For 7 point defects in crystals that contain gallium, the maximum gap near the Fermi level and maximum atomic spin moment were calculated with LDA, using CP2K. The table collects the results. The crystal structures had been relaxed with PBEsol before these calculations.

| crystal | crystal structure | defect | max. gap near the Fermi level (eV) | max. spin moment of an atom (μB) |
|---|---|---|---|---|
| V3Ga3N8 | Pm | Si-doped, cell of 28 atoms | 0.31 | 1.1 |
| GaAl3N4 | C222 | Ga vacancy, −2.4% biaxial strain in the (110) plane, cell of 31 atoms | 2.02 | 0.7 |
| Al3GaO6 | R3 | Al vacancy (site 3 of 3), cell of 39 atoms | 4.42 | 0.4 |
| Ga2InN3 | I-4m2 | N interstitial, +2% biaxial strain in the (001) plane, cell of 31 atoms | 0.75 | 0.4 |
| ZnGa4CdO8 | F-43m | Zn-on-Ga antisite, cell of 28 atoms | 1.49 | 0.2 |
| AlGa3O6 | R3 | Hg-doped, cell of 40 atoms | 2.11 | 0.1 |
| VGaC2 | R3m | V-on-Ga antisite, cell of 28 atoms | 0.73 | 0.0 |

- Of all entries, the Al vacancy in Al3GaO6 shows the largest maximum gap near the Fermi level and Si-doped V3Ga3N8 the smallest maximum gap near the Fermi level.
- No clear connection between the maximum gap near the Fermi level and the maximum atomic spin moment appears among these crystals.
- Averaged over the 3 crystals that contain aluminium, the maximum gap near the Fermi level is 2.85 eV. For the remaining crystals it is 0.82 eV.